**Change in volume per atom, substitution energy and distance to the site's neighbours of rhenium-doped crystals: calculated values**

Using VASP and r2SCAN, we determined the change in volume per atom, substitution energy and distance to the site's neighbours of 16 rhenium-doped crystals. The table summarizes these results.

| crystal | crystal structure | defect | change in volume (%) | substitution energy (eV) | mean distance to neighbours (Å) |
|---|---|---|---|---|---|
| SrCaOsH6 | F-43m | Re-doped, cell of 36 atoms | 0.98 | 2.212 | 1.77 |
| InAs | zinc blende | Re-doped, cell of 32 atoms | -1.32 | 3.065 | 2.41 |
| AlRu | CsCl type | Re-doped, cell of 32 atoms | 0.57 | 0.934 | 2.57 |
| InP | zinc blende | Re-doped, cell of 32 atoms | -1.68 | 2.297 | 2.31 |
| Mo | bcc | Re-doped, cell of 32 atoms | -0.21 | 0.020 | 2.73 |
| Nb3Mo13 | Pm-3m | Re-doped, cell of 32 atoms | -0.21 | -0.118 | 2.74 |
| CoWP | Pnma | Re-doped, cell of 24 atoms | -0.27 | 0.225 | 2.74 |
| CoSi2 | fluorite | Re-doped, cell of 24 atoms | 1.50 | 0.693 | 2.30 |
| PtSi | Pnma | Re-doped, cell of 32 atoms | -0.39 | 0.586 | 2.65 |
| W | bcc | Re-doped, cell of 32 atoms | -0.27 | 0.167 | 2.74 |
| WMoSi3Ge | P4mm | Re-doped, cell of 24 atoms | -0.36 | 0.560 | 2.63 |
| W2MoSi6 | C222 | Re-doped, cell of 36 atoms | -0.10 | 1.260 | 2.62 |
| CrSi2 | P6_222 | Re-doped, cell of 27 atoms | 1.69 | 0.465 | 2.55 |
| CdTe | zinc blende | Re-doped, cell of 32 atoms | -0.97 | 4.744 | 2.60 |
| HfW2 | cubic Laves | Re-doped, cell of 24 atoms | -0.48 | -0.643 | 2.67 |
| MoN | P6_3mc | Re-doped, cell of 32 atoms | -0.10 | 1.503 | 2.17 |

A mean distance to the site's neighbours of 2.68 Å was found for the 5 crystals that contain tungsten, and one of 2.44 Å for the rest. The data showed a general tendency for the distance to the site's neighbours to be smaller where the substitution energy was higher. The tendency did not hold for Re-doped CdTe compared with Re-doped CoSi2: with a higher substitution energy (4.744 eV against 0.693 eV), Re-doped CdTe had a larger distance to the site's neighbours, 2.60 Å against 2.30 Å.

Defect energies were computed for neutral defects, taking the pure elements as the reservoir for exchanged atoms.